# Computed mean nearest-neighbour distance and formation energy: crystals of two elements

For this exercise we took 9 crystals of two elements and calculated their mean nearest-neighbour distance and formation energy with WC, using GPAW. The results are in the table. Note for beginners: the mean atomic mass was obtained from the chemical formula alone, not from the calculations.

| crystal | mean atomic mass (u) | mean nearest-neighbour distance (Å) | formation energy (eV/atom) |
|---|---|---|---|
| CoGe (CsCl type) | 65.8 | 2.505 | −0.090 |
| WSe2 (P4_2/mnm) | 113.9 | 2.482 | −0.113 |
| YHg (rock salt) | 144.7 | 3.032 | −0.343 |
| SiSn (CsCl type) | 73.4 | 2.997 | 0.404 |
| Rh7Sn (Fm-3m) | 104.9 | 2.728 | −0.134 |
| InN (rock salt) | 64.4 | 2.324 | 0.179 |
| InAs (zinc blende) | 94.9 | 2.633 | −0.205 |
| Cu7Ge (Fm-3m) | 64.7 | 2.565 | −0.015 |
| ZnO (rock salt) | 40.7 | 2.133 | −1.357 |

The highest formation energy in the table belonged to SiSn, with 0.404 eV/atom, and the lowest to ZnO, with −1.357 eV/atom. We also compared the mean atomic mass with the formation energy, but in this table the two showed no clear relation.